### Table of band gaps for crystals that contain germanium

Here are calculated band gaps for 16 crystals that contain germanium. The calculations were done with HSE06@PBE in GPAW 26.7.0. All structures come from an earlier relaxation with rev-vdW-DF2. The mean atomic mass column comes from the chemical formula alone.

```
crystal,mean atomic mass (u),band gap (eV)
YInGe2Te5 (P3m1),110,0.47
Ge2Sn2Te3Se (Pm),106,0.48
GeSnTeSe (P2_1/m),99,0.84
BaGeBr4 (P4/nmm),88,3.25
GeSnSe2 (Pma2),87,0.71
Ge7SnTeSe5S2 (Pm),76,1.12
GePbS3 (P2_1/c),75,2.50
Ge7SnSe5S3 (Pm),70,1.25
Lu2Ge2O5 (P-3m1),64,1.59
MgGeSn4O6 (P4mm),56,1.19
ZnGe2Sn3O6 (P4mm),55,2.15
SiGeP2Br2 (C2),54,1.38
MgGe2Sn3O6 (P4mm),52,2.05
MgGe2SnO4 (Cm),44,1.92
Ge2O3 (Cmcm),39,3.40
MgGeF4 (Pmn2_1),29,5.53
```

Of all entries, MgGeF4 has the largest band gap, at 5.53 eV, and YInGe2Te5 has the smallest, at 0.47 eV. Sorting by band gap puts the crystals roughly, but not exactly, in order of falling mean atomic mass. One case against the trend: for BaGeBr4 the band gap is 3.25 eV and the mean atomic mass is 88 u, for MgGeSn4O6 the band gap is 1.19 eV and the mean atomic mass is 56 u. The larger band gap here comes with the higher mean atomic mass.